## Formation energy, density and mean nearest-neighbour distance of crystals that contain germanium

We report the formation energy, density and mean nearest-neighbour distance of 7 crystals that contain germanium. The values were obtained from PBE calculations in VASP.

| crystal | formation energy (eV/atom) | density (g/cm³) | mean nearest-neighbour distance (Å) |
|---|---|---|---|
| Si3GeO8 (R3m) | −2.463 | 2.162 | 1.623 |
| GeSnO4 (I4_1md) | −1.585 | 6.299 | 1.933 |
| GeCO4 (P4/nbm) | −0.637 | 5.080 | 1.543 |
| Pd2SiGe (P2_1) | −0.366 | 8.274 | 2.504 |
| Ge3Sn (C2/m) | 0.036 | 5.211 | 2.543 |
| SiGeSn3 (R3m) | 0.094 | 4.982 | 2.633 |
| Si2GeSn3 (Imm2) | 0.131 | 4.703 | 2.599 |

Of all crystals listed, Pd2SiGe has the highest density (8.274 g/cm³), while Si3GeO8 has the lowest density (2.162 g/cm³). No consistent trend connects the density with the mean nearest-neighbour distance in this table.